Using ABINIT at the G0W0@LDA level, we computed the band gaps of 13 crystals of space group P3m1. The table collects these results. Keep in mind that the geometries come from a PBE+D3(BJ) relaxation carried out beforehand. Unlike the other values, the mean atomic mass needs no calculation beyond the formula.

| crystal | mean atomic mass (u) | band gap (eV) |
|---|---|---|
| HfPI | 112 | 2.15 |
| WMoTe2S2 | 100 | 0.79 |
| W2TeS3 | 99 | 1.03 |
| HfSnSe3S | 94 | 0.63 |
| Mo2TeSe3 | 93 | 0.90 |
| ZrPI | 83 | 2.09 |
| PtSnS4 | 74 | 1.25 |
| HfSnS4 | 71 | 1.99 |
| Mo2TeS3 | 69 | 0.85 |
| Mg2IBr3 | 69 | 4.71 |
| ZrPtS4 | 69 | 1.13 |
| ZrSeS | 67 | 0.90 |
| ZrSnSeS3 | 64 | 0.78 |

The band gap ranges from 0.63 eV for HfSnSe3S to 4.71 eV for Mg2IBr3. For these crystals, the band gap and the mean atomic mass appear to vary independently of each other. Averaged over the 3 crystals that contain iodine, the band gap is 2.98 eV. For the remaining crystals the average is 1.02 eV.